The 20 crystals that contain palladium in this table are compared by volume per atom and formation energy. The calculations used PET-OMat-S and were run in UPET 0.3.1. Unlike the calculated properties, the mean atomic mass requires nothing beyond the formula.

```
crystal       structure  volume per atom (Å³)  formation energy (eV/atom)  mean atomic mass (u)
HfPd3        Cu3Au type                  16.1                     -0.8710                124.44
HfPd2            I4/mmm                  17.1                     -0.8255                130.44
HfPdRuSi2         I-4m2                  15.6                     -0.6990                 88.43
CeMgPd            P-62m                  23.0                     -0.5532                 90.28
PdPtSiGe         P2_1/m                  16.0                     -0.5470                100.55
VPd2PtSi4            Pm                  14.8                     -0.4916                 71.40
PdPtGe2          Pmn2_1                  16.8                     -0.4677                111.69
HgPdPtTe3          C2/m                  25.5                     -0.3548                147.48
NiPdPtSi6          Imm2                  15.4                     -0.3168                 58.74
TiPd6Si3Ge3       P-6m2                  16.1                     -0.2998                 76.04
NiPdTe4            P2/m                  24.1                     -0.2867                112.59
CuAgPdSn           Pmmm                  16.7                     -0.1611                 99.14
Pd4Se           P-42_1c                  16.2                     -0.1528                100.93
CoPdB2            I-4m2                   9.2                     -0.1229                 46.74
Zr3Cu4Pd          Im-3m                  16.4                     -0.1132                 79.28
Fe5CoPd3Rh         P4mm                  13.3                     -0.0347                 76.03
ZnBe2Al2Pd           Pm                  14.5                     -0.0250                 40.63
Mn3PdIrMo3           Pm                  13.6                     -0.0098                 93.91
NiPd               C2/m                  13.2                      0.0211                 82.56
Fe3Co4Pd             Pm                  11.9                      0.0290                 63.71
```

No crystal in the table exceeds the volume per atom of HgPdPtTe3, which is 25.5 Å³, and none falls below that of CoPdB2, which is 9.2 Å³. Crystals with a higher mean atomic mass tend to have a larger volume per atom.

HfPd3 and CeMgPd run against this tendency. Although the mean atomic mass of HfPd3 is higher, 124.44 u as against 90.28 u, its volume per atom (16.1 Å³) is smaller than that of CeMgPd (23.0 Å³). Similar mean atomic masses do not imply similar volumes per atom. PdPtGe2 has a mean atomic mass of 111.69 u and NiPdTe4 one of 112.59 u, yet their volumes per atom are 16.8 Å³ and 24.1 Å³. The mean volume per atom is 11.5 Å³ for the 3 crystals that contain cobalt and 17.1 Å³ for all others.